The 10 films that contain zinc in the table were treated with PBE+D3(BJ) in SIESTA, and their ionisation energy, minimum direct gap and electron affinity are given as calculated. The calculations rest on structures relaxed earlier with PBE.

```
crystal           crystal structure    film  ionisation energy (eV)  minimum direct gap (eV)  electron affinity (eV)
ZnS(11-20)                      R3m   3.8 Å                    6.07                     3.54                   2.531
Zn4CdTeS4(11-20)                R3m   4.0 Å                    5.99                     2.91                   3.085
Zn3CdS4(11-20)                 P3m1   5.9 Å                    6.01                     2.66                   3.346
MgZnO2(100)                  Pmn2_1   8.3 Å                    5.63                     2.28                   3.380
ZnCd2Se3(100)                 I-4m2   4.3 Å                    5.77                     2.21                   3.562
ZnSiN2(100)                  Pna2_1  13.2 Å                    5.32                     2.11                   3.224
ZnCdTe2(11-20)                 P3m1   9.0 Å                    5.34                     1.95                   3.387
ZnCd2Te3(100)                 I-4m2   6.8 Å                    5.21                     1.67                   3.541
Mg2ZnCdO4(11-20)                R3m   7.8 Å                    5.67                     1.36                   4.329
Mg3ZnO4(11-20)                 R-3m   4.5 Å                    3.94                     0.60                   3.360
```

Ordered by ionisation energy, the crystals fall roughly into the same order of minimum direct gap. Mg2ZnCdO4(11-20) is an exception: its ionisation energy is higher than that of ZnSiN2(100) (5.67 eV against 5.32 eV), yet its minimum direct gap is smaller (1.36 eV against 2.11 eV).